### Table of change in volume per atom and distance to the site's neighbours for point defects in crystals that contain boron

The following table holds the change in volume per atom and distance to the site's neighbours of 13 point defects in crystals that contain boron. Each value was obtained from a rev-vdW-DF2 calculation in VASP.

| crystal | crystal structure | defect | change in volume (%) | mean distance to neighbours (Å) |
|---|---|---|---|---|
| BN | P-6m2 | Be-doped, cell of 36 atoms | 0.8 | 1.5464 |
| Al2B3N5 | Cm | 6.67% C | 0.7 | 1.5514 |
| GaBS2 | P-6m2 | 25% C, −1.2% biaxial strain in the (0001) plane | -0.8 | 1.5618 |
| AlBN2 | Cm | O-doped, cell of 32 atoms | -0.1 | 1.5716 |
| BP | P-6m2 | C-doped, cell of 36 atoms | -2.7 | 1.5723 |
| InB5N6 | Cm | 16.7% C | 3.8 | 1.5822 |
| GaBSbN | R3m | Zn-doped, cell of 28 atoms | 3.0 | 1.9379 |
| BAs | P-6m2 | 12.5% Ge | -1.8 | 1.9700 |
| BSbN2 | P-3m1 | S-doped, cell of 32 atoms | 0.6 | 1.9730 |
| AlB3N4 | Pm | Ge-doped, cell of 32 atoms | 3.0 | 2.0111 |
| B2TeC | R3m | 25% As | -3.1 | 2.0335 |
| BPS4 | I222 | 25% Ge, +2.4% biaxial strain in the (001) plane | 0.2 | 2.2275 |
| GaBP2 | R3m | Sn-doped, cell of 28 atoms | 1.6 | 2.4404 |

The change in volume per atom is largest for InB5N6 with 16.7% C (3.8 %). It is smallest for B2TeC with 25% As (-3.1 %). In these data, the distance to the site's neighbours and the change in volume per atom appear unrelated.